# Calculated formation energy and lattice parameter c of crystals with the wurtzite structure

We consider here 6 crystals with the wurtzite structure, whose formation energy and lattice parameter c were computed with revTPSS in VASP and are listed in the table that follows. The column giving the mean atomic mass is derived from the formula, not from the calculations.

| crystal | formation energy (eV/atom) | mean atomic mass (u) | c (Å) |
|---|---|---|---|
| AlN | −1.45 | 20.5 | 4.994 |
| BAs | 0.00 | 42.9 | 5.574 |
| NbN | −0.61 | 53.5 | 6.102 |
| SiGe | 0.04 | 50.4 | 6.470 |
| MgSe | −1.32 | 51.6 | 6.817 |
| SiSn | 0.16 | 73.4 | 6.975 |

The mean atomic mass and the lattice parameter c broadly rise together: where the one is higher, the other is usually larger as well. Compare NbN with SiGe: the mean atomic mass is higher for NbN (53.5 u, against 50.4 u), whereas the lattice parameter c is smaller (6.102 Å, against 6.470 Å). At 6.975 Å, the lattice parameter c of SiSn is the largest in the table, whereas that of AlN, at 4.994 Å, is the smallest.